For 13 crystals that contain arsenic, formation energy, Debye temperature, Poisson's ratio and bulk modulus were computed. The method was SevenNet-l3i5, and the program was SevenNet 0.13.0. The table shows the results. Some of these crystals exist only on paper. Calculations of this kind cannot tell which ones can be made.

```
crystal        structure  formation energy (eV/atom)  elastic Debye temperature (K)  Poisson's ratio  bulk modulus (GPa)
Zr3As4             I-43d                      -0.918                          302.5             0.36               137.9
Zn4SiGe3As8           C2                      -0.146                          233.8             0.35                58.3
NiPt3As8             R-3                      -0.460                          280.5             0.34               131.9
In8Sb6AsP           Imm2                      -0.133                          171.9             0.34                41.0
Al3InSb3As           R3m                      -0.194                          211.5             0.34                47.0
Al5GaSb5As            Pm                      -0.204                          223.6             0.33                47.7
In3SbAs2            P3m1                      -0.178                          189.1             0.32                43.2
Al8As7P             P3m1                      -0.514                          353.9             0.30                68.3
GaAs         zinc blende                      -0.349                          278.0             0.29                60.5
In3As2P             Imm2                      -0.241                          239.7             0.29                50.5
Ga6As5P             P3m1                      -0.357                          292.3             0.29                62.2
In6SbAs2P3         P-4m2                      -0.208                          237.9             0.28                48.0
Sb2AsPO10             C2                      -1.483                          428.2             0.28                80.4
```

Crystals with a higher formation energy mostly have a lower Debye temperature. Zn4SiGe3As8 and Al3InSb3As break the trend. The formation energy is higher for Zn4SiGe3As8 (-0.146 eV/atom) than for Al3InSb3As (-0.194 eV/atom). The Debye temperature is higher for Zn4SiGe3As8 (233.8 K) than for Al3InSb3As (211.5 K). For the 5 crystals that contain indium, the Debye temperature averages 210.0 K. For the remaining crystals it averages 299.1 K.